Each row of the table is one of 10 crystals of space group I-4m2. The columns give the Debye temperature and formation energy. All entries were obtained with PBEsol in VASP 6.6.1.

<table>
<tr><th>crystal</th><th>elastic Debye temperature (K)</th><th>formation energy (eV/atom)</th></tr>
<tr><td>Ga2InB2As5</td><td>372.16</td><td>0.045</td></tr>
<tr><td>SiGe5</td><td>382.22</td><td>0.007</td></tr>
<tr><td>In5Sb2As3</td><td>215.39</td><td>−0.128</td></tr>
<tr><td>GaB2P3</td><td>718.50</td><td>−0.239</td></tr>
<tr><td>Ga2InAs3</td><td>290.79</td><td>−0.255</td></tr>
<tr><td>Al8Sb4AsP3</td><td>352.79</td><td>−0.263</td></tr>
<tr><td>Be2Cd3TeS4</td><td>239.00</td><td>−0.612</td></tr>
<tr><td>Zn2CdSe3</td><td>235.06</td><td>−0.618</td></tr>
<tr><td>Mg3Se2S</td><td>268.41</td><td>−1.275</td></tr>
<tr><td>Y2VAsO8</td><td>486.17</td><td>−2.803</td></tr>
</table>

The Debye temperature ranges from 215.39 K for In5Sb2As3 to 718.50 K for GaB2P3. Sorting the crystals by formation energy does not put them in any clear order of Debye temperature.